Films that contain oxygen: maximum atomic spin moment, electron affinity and band gap

This table holds calculated values of maximum atomic spin moment, electron affinity and band gap for 6 films that contain oxygen. The calculations used r2SCAN and were run in the unnamed code. Before these calculations, all structures were relaxed with a different method, PBE.

```
crystal,crystal structure,film,max. spin moment of an atom (μB),electron affinity (eV),band gap (eV)
Cu2P2O7(110),C2/m,10.4 Å,0.7,6.253,0.7
MgCoO2(100),Pmn2_1,6.6 Å,2.4,3.218,0.9
TiVO4(100),Pmn2_1,4.4 Å,0.7,5.433,0.3
Ni2O3(0001),R-3c,4.4 Å,1.4,4.762,0.9
VO2(100),C2/m,5.7 Å,0.8,5.194,0.4
La2AlFeO6(11-20),R-3,11.1 Å,3.9,4.107,1.4
```

As the maximum atomic spin moment grows, the electron affinity tends to fall, though not in every case. La2AlFeO6(11-20) and MgCoO2(100) go against this tendency. La2AlFeO6(11-20) has the larger maximum atomic spin moment (3.9 μB against 2.4 μB), yet its electron affinity, 4.107 eV, is larger than that of MgCoO2(100), 3.218 eV.